Effective electron mass, mean nearest-neighbour distance, effective hole mass and density computed for a set of crystals that contain lead

For 10 crystals that contain lead, the effective electron mass, mean nearest-neighbour distance, effective hole mass and density were calculated with PBE using VASP 6.6.1, and the results are given below.

```
crystal        structure  electron mass (mₑ)  mean nearest-neighbour distance (Å)  hole mass (mₑ)  density (g/cm³)
HgPbSe2             P3m1               0.122                                 2.78             0.6            6.617
ZrSiPb2O6           Amm2               0.327                                 1.93             0.5            7.535
Zr2HfSnPb4O12       I4mm               0.342                                 2.16             0.8            8.502
BaSn2PbO6       P4_2/mcm               0.488                                 2.22             1.5            7.832
ZnSn2PbO4           I4mm               0.494                                 2.18             1.0            6.556
BaSn2PbO6         P4/nbm               0.512                                 2.22             1.0            7.830
Pb4Te2SeS           P3m1               0.565                                 2.98             0.7            6.186
HfAg4SnPb2Se8         C2               0.605                                 2.65             0.7            5.926
BaZr2PbO6           Cmcm               0.656                                 2.23             0.8            6.989
SrPb2Cl6          I4/mmm               1.019                                 2.79             2.6            3.817
```

Crystals with a higher density mostly had a smaller mean nearest-neighbour distance. One exception was BaSn2PbO6 (P4_2/mcm): its density was higher than that of ZrSiPb2O6 (7.832 g/cm³ against 7.535 g/cm³), yet its mean nearest-neighbour distance was larger (2.22 Å against 1.93 Å). A further case was recorded for BaZr2PbO6 and ZnSn2PbO4: although the density of BaZr2PbO6 (6.989 g/cm³) was higher than that of ZnSn2PbO4 (6.556 g/cm³), the mean nearest-neighbour distance of BaZr2PbO6 (2.23 Å) was larger than that of ZnSn2PbO4 (2.18 Å).